Calculated formation energy, isotopically pure lattice thermal conductivity at 300 K, minimum optical phonon frequency and mean nearest-neighbour distance for crystals of two elements

We used UPET 0.3.1 with PET-MAD-S 1.6+D3(BJ) to calculate the formation energy, isotopically pure lattice thermal conductivity at 300 K, minimum optical phonon frequency and mean nearest-neighbour distance of 10 crystals of two elements. The table shows what came out.

| crystal | formation energy (eV/atom) | lattice thermal conductivity at 300 K, single isotopes (W/(m K)) | min. optical phonon at Γ (cm⁻¹) | mean nearest-neighbour distance (Å) |
|---|---|---|---|---|
| SbP5 (Cm) | 0.085 | 11 | 78 | 2.2760 |
| AsP5 (Cm) | 0.038 | 19 | 80 | 2.2420 |
| SiC (wurtzite) | −0.354 | 549 | 261 | 1.8783 |
| SiC (P6_3mc) | −0.362 | 421 | 192 | 1.8792 |
| GaP (wurtzite) | −0.512 | 118 | 81 | 2.3462 |
| SnS2 (CdI2 type) | −0.601 | 10 | 203 | 2.5704 |
| AlP (wurtzite) | −0.711 | 121 | 112 | 2.3597 |
| MoSe2 (P6_3/mmc) | −0.753 | 44 | −28 | 2.5246 |
| CdCl2 (R-3m) | −1.424 | 3 | 132 | 2.6391 |
| HfS2 (CdI2 type) | −1.902 | 12 | 171 | 2.5408 |

Most of the time, the crystals whose isotopically pure lattice thermal conductivity at 300 K is higher are the ones whose mean nearest-neighbour distance is smaller. This does not hold for AlP and AsP5, though: the isotopically pure lattice thermal conductivity at 300 K of AlP is higher (121 W/(m K) compared with 19 W/(m K)), yet its mean nearest-neighbour distance is larger than that of AsP5 (2.3597 Å compared with 2.2420 Å). Looking at the isotopically pure lattice thermal conductivity at 300 K, the two ends are SiC (wurtzite) (549 W/(m K)) and CdCl2 (3 W/(m K)).

In the phonon table, a negative frequency stands for an imaginary one, which means the structure is not stable in this form.